With LDA in VASP 6.6.1, the lattice parameter a, maximum zone-centre phonon frequency without LO shift and density of states near the Fermi level were calculated for 7 crystals of the WC type. The table collects the results.

```json
[
  {"crystal": "CuRh", "a (Å)": 2.6040, "max. phonon at Γ, no LO shift (cm⁻¹)": 273, "DOS within 0.2 eV of the Fermi level (states/eV per atom)": 1.379},
  {"crystal": "AgMo", "a (Å)": 2.7199, "max. phonon at Γ, no LO shift (cm⁻¹)": 209, "DOS within 0.2 eV of the Fermi level (states/eV per atom)": 0.730},
  {"crystal": "AlCu", "a (Å)": 2.7309, "max. phonon at Γ, no LO shift (cm⁻¹)": 322, "DOS within 0.2 eV of the Fermi level (states/eV per atom)": 0.235},
  {"crystal": "NbN", "a (Å)": 2.9208, "max. phonon at Γ, no LO shift (cm⁻¹)": 561, "DOS within 0.2 eV of the Fermi level (states/eV per atom)": 0.123},
  {"crystal": "ZrHf", "a (Å)": 3.1314, "max. phonon at Γ, no LO shift (cm⁻¹)": 142, "DOS within 0.2 eV of the Fermi level (states/eV per atom)": 0.924},
  {"crystal": "HfS", "a (Å)": 3.3379, "max. phonon at Γ, no LO shift (cm⁻¹)": 330, "DOS within 0.2 eV of the Fermi level (states/eV per atom)": 0.076},
  {"crystal": "HfTe", "a (Å)": 3.6691, "max. phonon at Γ, no LO shift (cm⁻¹)": 191, "DOS within 0.2 eV of the Fermi level (states/eV per atom)": 0.122}
]
```

Crystals with a higher density of states near the Fermi level mostly have a smaller lattice parameter a, though not every pair follows this. Not every pair follows this. ZrHf has a higher density of states near the Fermi level than AlCu, 0.924 states/eV per atom against 0.235 states/eV per atom, yet its lattice parameter a is larger: 3.1314 Å against 2.7309 Å. The 3 crystals that contain hafnium have a mean lattice parameter a of 3.3795 Å. For the others, the mean is 2.7439 Å. The largest lattice parameter a in the table belongs to HfTe, at 3.6691 Å, and the smallest to CuRh, at 2.6040 Å. With density of states near the Fermi level values of 0.123 states/eV per atom and 0.122 states/eV per atom, NbN and HfTe are almost alike in this respect. Their lattice parameter a, however, differs clearly, at 2.9208 Å and 3.6691 Å.